# Table of band gaps for crystals of space group I-4m2

For 9 crystals of space group I-4m2, the table gives the band gaps as calculated with WC in ABINIT 10.8.3. The geometries come from an earlier relaxation with r2SCAN. Unlike the other columns, the mean atomic mass is fixed by the chemical formula.

```
crystal,mean atomic mass (u),band gap (eV)
Al2GaP3,36.1,1.5
YSc2InN4,43.7,0.7
HfTiO4,48.4,2.3
ZrHfO4,55.6,4.0
Al2GaAs3,58.1,1.2
Al2GaSb3,81.5,0.6
Cd5TeSe2S2,91.2,0.3
GaSb,95.7,0.0
Pb5TeSe2S2,138.6,0.2
```

The largest band gap belongs to ZrHfO4 (4.0 eV), the smallest band gap to GaSb (0.0 eV). The mean atomic mass tends to fall as the band gap rises. An exception: ZrHfO4, with a larger band gap than Al2GaP3 (4.0 eV against 1.5 eV), has a mean atomic mass of 55.6 u, which is higher than the 36.1 u of Al2GaP3. The band gap decreases at every step along Al2GaP3 1.5 eV, Al2GaAs3 1.2 eV, Al2GaSb3 0.6 eV, where only one element changes down a group.